## Films with (110) faces compared by electron affinity, ionisation energy and band gap

Below are 12 films with (110) faces. For each, electron affinity, ionisation energy and band gap were computed with PBE in SIESTA. The geometries come from an earlier relaxation with PBEsol.

| crystal | crystal structure | film | electron affinity (eV) | ionisation energy (eV) | band gap (eV) |
|---|---|---|---|---|---|
| ScInN2(110) | P4/mmm | 9.1 Å | 3.5 | 3.649 | 0.2 |
| AlSb(110) | zinc blende | 15.2 Å | 4.1 | 4.652 | 0.5 |
| HfGeTe4(110) | Cmc2_1 | 11.5 Å | 4.1 | 4.661 | 0.6 |
| InCuSe2(110) | I-42d | 8.2 Å | 4.2 | 5.058 | 0.8 |
| ZnSe2(110) | Pa-3 | 6.6 Å | 4.2 | 5.013 | 0.8 |
| Ca3BN3(110) | P4/mmm | 7.5 Å | 1.4 | 2.451 | 1.0 |
| GaSb(110) | zinc blende | 4.3 Å | 3.6 | 4.657 | 1.0 |
| SiGe(110) | zinc blende | 7.9 Å, H-capped | 3.2 | 4.540 | 1.3 |
| NaLaS2(110) | I4_1/amd | 6.1 Å | 2.2 | 4.060 | 1.8 |
| SrTe(110) | rock salt | 14.0 Å | 2.0 | 3.812 | 1.8 |
| Mg2As2O7(110) | C2/m | 15.3 Å | 4.0 | 7.357 | 3.4 |
| SiO2(110) | rutile | 8.9 Å | 4.2 | 7.722 | 3.5 |

No crystal in the table exceeds SiO2(110) in ionisation energy, at 7.722 eV. None falls below Ca3BN3(110), at 2.451 eV. Ionisation energy and electron affinity go together, as a rule. A higher ionisation energy mostly comes with a larger electron affinity.

Compare NaLaS2(110) with ScInN2(110). The ionisation energy is 4.060 eV for NaLaS2(110) and 3.649 eV for ScInN2(110). The electron affinity is 2.2 eV and 3.5 eV. So NaLaS2(110) has the higher ionisation energy and yet the smaller electron affinity. Here too the tendency fails. The ionisation energy of Mg2As2O7(110) (7.357 eV) is higher than that of ZnSe2(110) (5.013 eV), but the electron affinity of Mg2As2O7(110) (4.0 eV) is smaller than that of ZnSe2(110) (4.2 eV).